## Results for point defects in crystals that contain tungsten: distance to the site's neighbours and density of states near the Fermi level

Using PBE+D3(BJ) in the unnamed plane-wave code, we computed the distance to the site's neighbours and density of states near the Fermi level of 9 point defects in crystals that contain tungsten. The table summarizes these results.

| crystal | crystal structure | defect | mean distance to neighbours (Å) | DOS within 0.4 eV of the Fermi level (states/eV per atom) |
|---|---|---|---|---|
| VWS4 | P-6m2 | Ta-doped, cell of 24 atoms | 2.435 | 0.398 |
| V2W2SeS7 | Pm | Sb-doped, cell of 24 atoms | 2.555 | 0.407 |
| TaW2MoS8 | Pmm2 | 25% Nb | 2.445 | 0.335 |
| TaWSe2S2 | P3m1 | 12.5% As | 2.663 | 0.385 |
| W2Mo2Te5Se3 | Pm | 20% Sb | 2.750 | 0.390 |
| NbWS4 | P-6m2 | 11.1% Ta | 2.442 | 0.348 |
| NbWSe4 | P-6m2 | 2.78% Cl | 2.484 | 0.355 |
| Nb2WMoS8 | Pmm2 | Ta-doped, cell of 48 atoms | 2.454 | 0.435 |
| NbWTeSe3 | P3m1 | V-doped, cell of 24 atoms | 2.613 | 0.388 |

Knowing the distance to the site's neighbours of a crystal here does not indicate its density of states near the Fermi level in any clear way. With distances to the site's neighbours of 2.445 Å and 2.454 Å, TaW2MoS8 with 25% Nb and Ta-doped Nb2WMoS8 are almost equal in distance to the site's neighbours. Their densities of states near the Fermi level, 0.335 states/eV per atom and 0.435 states/eV per atom, are well apart.